# A table of crystals that contain sodium with bulk modulus and static permittivity

Here are 15 crystals that contain sodium. We calculated their bulk modulus and static permittivity with PBE, using VASP.

```
crystal         structure  bulk modulus (GPa)  static relative permittivity
Na2BrCl            P4/mmm               21.57                           8.0
Na3Li4AgS4          P-43m               37.19                          10.2
Na8S3O              Pm-3m               30.18                           8.7
Na2LiAlF6           Fm-3m               57.80                          26.9
Na3LiI4             P-43m               11.57                           4.6
NaLiPtH4            I-4m2               26.99                          14.5
NaLiSe       half-Heusler               27.80                           8.6
BaNa2MgPNO8            P3               71.70                          11.5
Na3AgI4             P-43m               13.45                           4.8
NaTiAgWO6              R3              115.17                          54.7
NaZr2BiO6            C2/m               46.92                          17.4
NaSbO2               C2/c               29.71                          18.6
NaLi3Br4            Pm-3m               23.79                          37.8
Na3LiBr4            P-43m               15.05                           4.2
NaAgCl2              R-3m               31.25                          10.5
```

Put the static permittivity next to the bulk modulus. Mostly, when one goes up, so does the other. But look at NaLi3Br4 and Na3Li4AgS4. NaLi3Br4 has the higher static permittivity, 37.8 against 10.2. Yet its bulk modulus is lower: 23.79 GPa against 37.19 GPa. The bulk modulus runs from 11.57 GPa for Na3LiI4 up to 115.17 GPa for NaTiAgWO6. Now group them. Crystals that contain oxygen: 5 of them, mean bulk modulus 58.74 GPa. All the others: mean bulk modulus 26.65 GPa.